# Distance to the site's neighbours and change in volume per atom computed for point defects in crystals that contain aluminium

Calculated distance to the site's neighbours and change in volume per atom of 12 point defects in crystals that contain aluminium (PBEsol, VASP).

| crystal | crystal structure | defect | mean distance to neighbours (Å) | change in volume (%) |
|---|---|---|---|---|
| Y2Sc2AlN5 | R3m | Hf-doped, cell of 30 atoms | 2.2348 | -1.9 |
| ScAl3O6 | R3 | Ti-doped, cell of 40 atoms | 2.0582 | -0.4 |
| Al2CoCu | P4/mmm | 6.25% Mn | 2.6586 | 0.0 |
| Ti4AlN3 | P6_3/mmc | 5.56% O | 2.1848 | 0.2 |
| Al4InSb5 | R3m | Cd-doped, cell of 30 atoms | 2.7691 | 0.6 |
| Al2AsP | R3m | Ge-doped, cell of 32 atoms | 2.4571 | 1.0 |
| AlP | zinc blende | 6.25% Br | 2.7580 | 1.0 |
| Al5W3 | Pmmm | 5% Cd | 2.8409 | 1.2 |
| LaY2AlO6 | R3 | 16.7% N | 2.2372 | 1.4 |
| Na3AlP2 | Ibam | 6.25% Te | 2.8214 | 2.8 |
| AlGaCu2O4 | P-3m1 | Cd-doped, cell of 32 atoms | 2.1651 | 3.6 |
| AlGaPN | P3m1 | Si-doped, cell of 32 atoms | 1.7685 | 5.0 |

Distance to the site's neighbours and change in volume per atom show no clear relation in this table. Si-doped AlGaPN has the largest change in volume per atom (5.0 %), Hf-doped Y2Sc2AlN5 the smallest change in volume per atom (-1.9 %).